### Band gaps of crystals that contain yttrium

We begin with a table of 13 crystals that contain yttrium and their band gaps. The values come from calculations with r2SCAN, carried out in VASP. The crystal structures were relaxed beforehand with PBE, a different method from the one used for these values. We should keep in mind that the mean atomic mass is taken from the formula. It is not a calculated result.

| crystal | structure | band gap (eV) | mean atomic mass (u) |
|---|---|---|---|
| YPbPSe | P4/mmm | 0.000 | 102 |
| LaLu2YO6 | P4/mmm | 2.521 | 67 |
| Y3Al2 | P4_2/mnm | 0.000 | 64 |
| La3YO6 | Pm | 4.232 | 60 |
| La2YTaO7 | Cmmm | 3.687 | 60 |
| YSi | rock salt | 0.000 | 58 |
| LiYHf2O6 | P4/mmm | 3.651 | 55 |
| YGaN2 | P4/mmm | 0.000 | 47 |
| YScGa2N4 | R3m | 1.160 | 41 |
| YNbO4 | Cmmm | 2.649 | 41 |
| YCrO3 | R-3c | 2.519 | 38 |
| YTiO3 | cubic perovskite | 0.000 | 37 |
| YScAl2N4 | Cmmm | 1.291 | 30 |

Among the crystals, 3 contain lanthanum. Their mean band gap is 3.480 eV, against 1.127 eV for the other crystals. The mean atomic mass and the band gap seem to vary independently of each other in this table. These results do not establish that each crystal can be made. A few of them exist only as entries on paper.